Volume per atom, formation energy and density of crystals with the Heusler structure: calculated values

Using SevenNet at the SevenNet-l3i5 level, the volume per atom, formation energy and density were worked out for 10 crystals with the Heusler structure, as the table shows.

| crystal | volume per atom (Å³) | formation energy (eV/atom) | density (g/cm³) |
|---|---|---|---|
| Ni2OsSi | 12.2 | 0.17 | 11.438 |
| Co2PtGe | 12.8 | −0.09 | 12.493 |
| VFeRu2 | 13.5 | −0.13 | 9.474 |
| ZrAlGa2 | 18.1 | −0.20 | 5.918 |
| LiAg2Sn | 18.8 | −0.24 | 7.551 |
| Zr2TiSi | 18.4 | −0.29 | 5.817 |
| Zr2TiGe | 19.7 | −0.30 | 6.382 |
| LiGa2Pd | 14.9 | −0.53 | 7.056 |
| TiTaRu2 | 15.4 | −0.57 | 11.628 |
| LiPd2Ge | 14.1 | −0.62 | 8.602 |

The largest volume per atom belonged to Zr2TiGe (19.7 Å³), the smallest to Ni2OsSi (12.2 Å³). Broadly, the crystals with the larger volumes per atom were those with the lower densities. The tendency did not hold for LiAg2Sn and ZrAlGa2. Although LiAg2Sn had the larger volume per atom, 18.8 Å³ against 18.1 Å³, its density was higher (7.551 g/cm³ against 5.918 g/cm³). Although LiAg2Sn had the larger volume per atom, it was still the denser of the two. Its atoms were heavier on average, at 85 u compared with 64 u for ZrAlGa2, and density is simply mean atomic mass over volume per atom.